# Crystals of space group I4/mmm compared by density of states near the Fermi level, maximum atomic spin moment and degree of spin polarisation near the Fermi level

I ran LDA calculations in VASP 6.6.1 for 10 crystals of space group I4/mmm, and the table collects the resulting density of states near the Fermi level, maximum atomic spin moment and degree of spin polarisation near the Fermi level. The atomic positions and cells had been relaxed with PBEsol before I ran these calculations. No calculation lies behind the mean atomic mass. The formula fixes it.

```
crystal	mean atomic mass (u)	DOS within 0.2 eV of the Fermi level (states/eV per atom)	max. spin moment of an atom (μB)	degree of spin polarisation (%)
La2FeO4	56.81	0.3	2.39	54
La2CrO4	56.26	0.3	2.03	65
SrCo2P2	53.49	0.8	0.27	21
CoCu2	62.01	0.9	1.48	61
Fe4Co	56.46	1.0	2.44	11
Co2NiMo2	73.69	1.2	0.93	47
CoNi3	58.75	1.3	1.62	73
AlNi7	54.73	1.4	0.45	62
Co2Cu	60.47	1.4	1.59	77
CoNi8	58.72	1.5	1.70	77
```

I looked for a link between the maximum atomic spin moment and the density of states near the Fermi level in these crystals and did not find a clear one. Fe4Co has the largest maximum atomic spin moment here (2.44 μB), while SrCo2P2 sits at the other end with 0.27 μB.